Calculations with rSCAN, run in VASP 6.6.1, supplied the degree of spin polarisation near the Fermi level, net spin moment per atom and density of states near the Fermi level of the 8 crystals of four elements collected in the table below. The crystal structures used here had previously been brought to equilibrium with r2SCAN.

\begin{tabular}{lrrr}
\hline
crystal & degree of spin polarisation (\%) & net moment per atom (μB) & DOS within 0.2 eV of the Fermi level (states/eV per atom) \\
\hline
La2AlRuO6 (R-3) & 99.8 & 0.10 & 0.430 \\
MnFeNiPt (P4mm) & 64.8 & 2.11 & 0.833 \\
Hf2Cr3CN4 (R-3m) & 13.3 & 0.86 & 0.189 \\
FeCoNiPt (P4mm) & 52.8 & 1.56 & 0.558 \\
AlIn2RuO6 (R-3) & 99.5 & 0.10 & 0.177 \\
KRu2BiO6 (Imm2) & 98.7 & 0.40 & 0.291 \\
BaY2FeO6 (R-3) & 100.0 & 0.40 & 0.467 \\
TiFeNiPt (P4mm) & 65.7 & 0.71 & 0.760 \\
\hline
\end{tabular}

There is a general trend linking the two properties. Crystals whose degree of spin polarisation near the Fermi level is higher mostly have a net spin moment per atom that is smaller. Not every crystal follows suit. Although MnFeNiPt exceeds Hf2Cr3CN4 in degree of spin polarisation near the Fermi level, with 64.8 % against 13.3 %, its net spin moment per atom of 2.11 μB is larger than that of Hf2Cr3CN4, which is 0.86 μB. Averaged over the 3 crystals that contain platinum, the net spin moment per atom comes to 1.46 μB. The remaining crystals average 0.37 μB. A near tie in degree of spin polarisation near the Fermi level (64.8 % for MnFeNiPt, 65.7 % for TiFeNiPt) does not carry over to the net spin moment per atom, which is 2.11 μB for MnFeNiPt and 0.71 μB for TiFeNiPt.